## Maximum lasting d-shell moment, Sommerfeld coefficient and quasiparticle mass enhancement across a set of crystals that contain selenium

For 14 crystals that contain selenium, the table gives the maximum lasting d-shell moment, Sommerfeld coefficient and quasiparticle mass enhancement obtained from PBEsol+DMFT calculations in w2dynamics 1.1.5 on the bands of Quantum ESPRESSO 7.5. Before these calculations, all structures were relaxed with r2SCAN+D3(BJ). The DMFT results are for the paramagnetic state at 600 K.

| crystal | max. lasting moment of a d shell (μB) | Sommerfeld coefficient γ (mJ/(K²·mol of atoms)) | mass enhancement |
|---|---|---|---|
| TiSe2 (R3m) | 0.1 | 0.5 | 1.1 |
| TiSe2 (Pa-3) | 0.2 | 1.3 | 1.2 |
| NiSe2 (P6_3mc) | 0.1 | 1.3 | 1.1 |
| TiSeS (P6_3mc) | 0.0 | 0.5 | 1.1 |
| PdSe2 (CdI2 type) | 0.0 | 1.0 | 1.0 |
| PdTeSe (P3m1) | 0.0 | 1.0 | 1.0 |
| TiNbSe (P4/nmm) | 0.1 | 1.6 | 1.1 |
| TiSe2 (R-3m) | 0.1 | 0.6 | 1.1 |
| NiPt2Se6 (R-3) | 0.2 | 1.4 | 1.1 |
| RuSe4 (C2/m) | 0.0 | 0.6 | 1.1 |
| NbSe2 (P6_3/mmc) | 0.3 | 2.8 | 1.2 |
| PdSe2 (Pnnm) | 0.1 | 1.5 | 1.1 |
| Ni2PtSe6 (R-3) | 0.1 | 1.3 | 1.1 |
| VSe2 (R3m) | 0.6 | 4.3 | 1.6 |

Crystals with a larger maximum lasting d-shell moment mostly have a larger Sommerfeld coefficient as well. An exception is TiSe2 (R3m) against PdSe2 (CdI2 type): TiSe2 (R3m) has the larger maximum lasting d-shell moment of the two (0.1 μB against 0.0 μB), yet its Sommerfeld coefficient of 0.5 mJ/(K²·mol of atoms) is smaller than that of PdSe2 (CdI2 type) (1.0 mJ/(K²·mol of atoms)).